We begin with a table of 9 crystals of three elements and their formation energy, mean nearest-neighbour distance, density and density of states near the Fermi level. The values come from calculations with AM05, carried out in Quantum ESPRESSO.

| crystal | formation energy (eV/atom) | mean nearest-neighbour distance (Å) | density (g/cm³) | DOS within 0.2 eV of the Fermi level (states/eV per atom) |
|---|---|---|---|---|
| NbMn2Al (Heusler) | -0.266 | 2.56 | 7.351 | 0.78 |
| NbVC (P3m1) | -0.483 | 2.07 | 7.064 | 0.59 |
| TiNbC2 (R-3m) | -0.799 | 2.18 | 6.551 | 0.31 |
| KPdF3 (cubic perovskite) | -1.741 | 2.31 | 4.357 | 0.26 |
| Zr2RuB (P6_3/mmc) | -0.206 | 2.47 | 7.685 | 0.85 |
| Au2SnBi (P-6m2) | -0.101 | 2.83 | 12.494 | 0.45 |
| Zr2RuSi (P6_3/mmc) | -0.262 | 2.71 | 7.082 | 0.75 |
| ScNbC2 (R-3m) | -0.666 | 2.23 | 5.867 | 0.16 |
| Na2HgSn (F-43m) | -0.205 | 3.14 | 6.383 | 0.17 |

Crystals with a higher density of states near the Fermi level tend to have a higher density as well. NbMn2Al and Au2SnBi are one example that goes against this tendency. NbMn2Al has the higher density of states near the Fermi level (0.78 states/eV per atom against 0.45 states/eV per atom), but its density is lower: 7.351 g/cm³ against 12.494 g/cm³. The density of Au2SnBi, 12.494 g/cm³, is the highest in the table, while that of KPdF3, 4.357 g/cm³, is the lowest.